# Table: minimum direct gap, surface energy, ionisation energy and mean nearest-neighbour distance of films that contain silicon

The following 9 films that contain silicon were calculated with PBE in CP2K. The table gives their minimum direct gap, surface energy, ionisation energy and mean nearest-neighbour distance.

```
crystal,crystal structure,film,minimum direct gap (eV),surface energy (J/m²),ionisation energy (eV),mean nearest-neighbour distance (Å)
ZrSiO4(100),I-4m2,9.3 Å,2.97,0.741,5.489,1.83
SrSiN2(010),P2_1/c,7.3 Å,1.87,1.442,3.367,1.91
SiSn2C(11-20),P3m1,7.8 Å,0.60,0.577,4.763,2.28
BaSiN2(001),Cmce,3.8 Å,1.27,1.080,2.593,1.90
SiO2(100),P4_12_12,5.0 Å,6.63,0.668,8.817,1.64
Y2Si2O7(110),C2/m,5.4 Å,3.70,1.041,6.160,1.75
TaSi2BiO8(100),I-4m2,6.9 Å,2.94,0.432,6.838,1.73
SiGeO4(010),P2_12_12,4.7 Å,3.65,0.418,7.744,1.66
HfSiO4(110),F-43m,8.7 Å,0.79,1.544,5.850,1.67
```

There is an inverse tendency: where the ionisation energy is higher, the mean nearest-neighbour distance is usually smaller. Compare SiSn2C(11-20) and BaSiN2(001): the ionisation energy is 4.763 eV for SiSn2C(11-20) and 2.593 eV for BaSiN2(001), so SiSn2C(11-20) has the higher ionisation energy. Its mean nearest-neighbour distance is nevertheless larger, at 2.28 Å against 1.90 Å. Of the crystals in the table, SiO2(100) has the highest ionisation energy, at 8.817 eV, and BaSiN2(001) has the lowest ionisation energy, at 2.593 eV.